Table of surface energy and work function for films with (110) faces that contain indium

Calculations with PBEsol in VASP gave the surface energy and work function shown here for 13 films with (110) faces that contain indium.

```
crystal        crystal structure    film  surface energy (J/m²)  work function (eV)
AlIn4N5(110)                C2/m   9.1 Å                  1.868                 4.7
Al3InCu2(110)               Fmm2   4.3 Å                  1.114                 4.5
TiIn(110)                 P4/mmm   4.2 Å                  1.434                 4.2
InN(110)               rock salt   8.2 Å                  1.710                 4.6
In(110)                      bcc   7.9 Å                  0.383                 4.0
MgIn(110)                 P4/mmm   4.6 Å                  0.688                 3.8
InAu(110)                 P4/mmm   7.8 Å                  0.465                 4.4
InPbTe2(110)              P4/mmm   6.3 Å                  0.186                 4.2
In2Pt(110)          antifluorite  11.3 Å                  1.006                 4.4
Li2InAg(110)               F-43m  11.5 Å                  0.872                 3.9
In4CuAg(110)                Cmme   4.7 Å                  0.720                 4.3
LiInSn(110)         half-Heusler   9.4 Å                  0.538                 3.7
KIn3(110)                  Fm-3m   5.4 Å                  0.171                 2.7
```

A higher surface energy mostly goes with a larger work function in this set. Against the trend, Li2InAg(110), although its surface energy (0.872 J/m²) is higher than that of InAu(110) (0.465 J/m²), has a work function of 3.9 eV, which is smaller than the 4.4 eV of InAu(110).